Calculated estimated Vickers hardness and density of crystals of space group P3m1 that contain nitrogen

For 6 crystals of space group P3m1 that contain nitrogen, the estimated Vickers hardness and density given below were calculated with PET-OMat-S in UPET 0.3.1.

```
crystal,estimated Vickers hardness (GPa),density (g/cm³)
Al3P2N,6.8,2.5
Al5GaAs3N3,6.8,4.0
GaB2PN2,8.1,4.2
AlIn2N3,9.9,5.8
Ga6PN5,12.4,5.5
Ga3InN4,13.0,6.2
```

Ordered by estimated Vickers hardness, the crystals fall roughly into the same order of density. Compared with AlIn2N3, Ga6PN5 has a higher estimated Vickers hardness (12.4 GPa against 9.9 GPa) but a lower density (5.5 g/cm³ against 5.8 g/cm³), contrary to the trend.